Crystals of four elements: minimum direct gap, effective hole mass and effective electron mass

This section reports calculated minimum direct gap, effective hole mass and effective electron mass for 12 crystals of four elements. All values come from PBEsol calculations carried out in CP2K. Structural relaxation was carried out separately, with HSE06, before the present calculations were run.

```
crystal             minimum direct gap (eV)  hole mass (mₑ)  electron mass (mₑ)
ZnCd4Te4Se (I-4m2)                    0.505           0.124                0.05
Cd4SiSnO8 (P2/m)                      0.670           5.283                0.15
HfCd4SiO8 (P2/m)                      1.192           2.588                0.21
SrAlGaSe4 (P4/nbm)                    1.924           0.683                0.32
Zn2GeSnO6 (R3)                        1.969           2.189                0.20
Zn2SiSnO6 (R3)                        2.506           2.192                0.25
Ba3Zr2TiO9 (P-3m1)                    2.672           1.111                0.55
LuAl2BiO6 (P4/mmm)                    2.959           0.951                0.39
LuYAl2O6 (P4/mmm)                     3.149           0.718                0.43
LaLuAl2O6 (P4/mmm)                    3.273           0.771                0.43
Ba3Zr2PbO9 (P-3m1)                    3.337           1.128                0.62
Ba3Zr2HfO9 (P-3m1)                    3.455           1.117                0.45
```

As a rule, though not without exceptions, the crystals with a larger effective electron mass are also those with a larger minimum direct gap. Ba3Zr2TiO9 and LaLuAl2O6 illustrate an exception: the effective electron mass of Ba3Zr2TiO9 (0.55 mₑ) is larger than that of LaLuAl2O6 (0.43 mₑ), but the minimum direct gap of Ba3Zr2TiO9 (2.672 eV) is smaller than that of LaLuAl2O6 (3.273 eV). The 3 crystals that contain cadmium have a mean minimum direct gap of 0.789 eV, against 2.805 eV for the rest. Of the crystals listed, Ba3Zr2HfO9 has the largest minimum direct gap, at 3.455 eV, and ZnCd4Te4Se the smallest minimum direct gap, at 0.505 eV.